# Films that contain tin: calculated ionisation energy and electron affinity

In a series of VASP calculations with PBEsol, the ionisation energy and electron affinity were determined for 12 films that contain tin, and the table summarizes the outcome.

| crystal | crystal structure | film | ionisation energy (eV) | electron affinity (eV) |
|---|---|---|---|---|
| Ca3SnH2(110) | Cmcm | 13.8 Å | 2.868 | 2.73 |
| BaSnO2(010) | P2_1/c | 10.9 Å | 3.457 | 1.53 |
| Ge2Sn(10-11) | P-3m1 | 10.3 Å, H-capped | 4.415 | 4.34 |
| GeSnSb2Te5(010) | Cm | 12.2 Å | 4.498 | 4.08 |
| Sn2PbSe3(11-20) | P-3m1 | 4.2 Å | 4.710 | 3.51 |
| PtSnTe4(110) | Imma | 11.4 Å | 4.854 | 4.79 |
| Si3Sn(010) | Fmm2 | 4.8 Å, H-capped | 4.963 | 3.98 |
| Ag3SnP7(010) | P2_1/m | 11.0 Å | 5.076 | 4.95 |
| Sn3N4(0001) | P6_3/m | 5.2 Å | 5.667 | 5.62 |
| Hf3SnO8(001) | Immm | 10.2 Å | 7.005 | 5.16 |
| MgSnO3(001) | C2/m | 18.1 Å | 7.088 | 5.15 |
| SnO2(010) | Pbca | 14.5 Å | 8.157 | 6.72 |

- Crystals with a larger electron affinity tend to have a higher ionisation energy as well, although the trend is not strict.
- Not all crystals follow the trend, as Ge2Sn(10-11) and Sn2PbSe3(11-20) show. The electron affinity is larger for Ge2Sn(10-11) (4.34 eV versus 3.51 eV), but the ionisation energy of Ge2Sn(10-11), 4.415 eV, is lower than that of Sn2PbSe3(11-20), 4.710 eV.
- Another exception is found when Sn3N4(0001) is compared with MgSnO3(001). With 5.62 eV against 5.15 eV, Sn3N4(0001) has the larger electron affinity of the two, yet its ionisation energy is lower, namely 5.667 eV as opposed to 7.088 eV for MgSnO3(001).
- Of all the crystals listed, SnO2(010) shows the largest electron affinity (6.72 eV) and BaSnO2(010) the smallest (1.53 eV).